## Table of formation energy, density, elastic constant C33 and elastic constant C13 for crystals that contain carbon

The table lists the formation energy, density, elastic constant C33 and elastic constant C13 of 11 crystals that contain carbon. All values were calculated with MACE-MPA-0 in MACE 0.3.16.

```
crystal            formation energy (eV/atom)  density (g/cm³)  C33 (GPa)  C13 (GPa)
MoSi4C5 (P3m1)                         -0.109             4.06      411.3         96
Rb4CuIrC4 (P-3m1)                       0.097             4.10      272.4          7
Zr3C2 (P6_3/mmc)                       -0.709             6.22      248.7         60
Ga2CO (R-3m)                           -0.177             6.56      330.4        110
Zr3CN (R32)                            -1.107             6.61      330.0        120
TiMoCN (P3m1)                          -0.632             6.94      551.4        238
ZrWSiC (R3m)                           -0.335             9.20      152.4         93
Nb2WCN2 (P3m1)                         -0.578            10.56      656.7        230
Hf5NbC4 (P-3m1)                        -0.681            11.48      287.4         67
ZrHfWC (P-6m2)                         -0.282            11.89      226.9         90
TaWCN (R3m)                            -0.468            15.20      439.6        243
```

Most crystals with a higher elastic constant C13 also have a higher elastic constant C33. The rule is not strict. ZrWSiC and Rb4CuIrC4 go against this tendency. The elastic constant C13 of ZrWSiC is higher, 93 GPa against 7 GPa. Yet its elastic constant C33 is lower, 152.4 GPa against 272.4 GPa. The same holds for Zr3CN and MoSi4C5. The elastic constant C13 of Zr3CN is 120 GPa, and that of MoSi4C5 is 96 GPa. So Zr3CN has the higher elastic constant C13. But the elastic constant C33 of Zr3CN is lower, with 330.0 GPa against 411.3 GPa.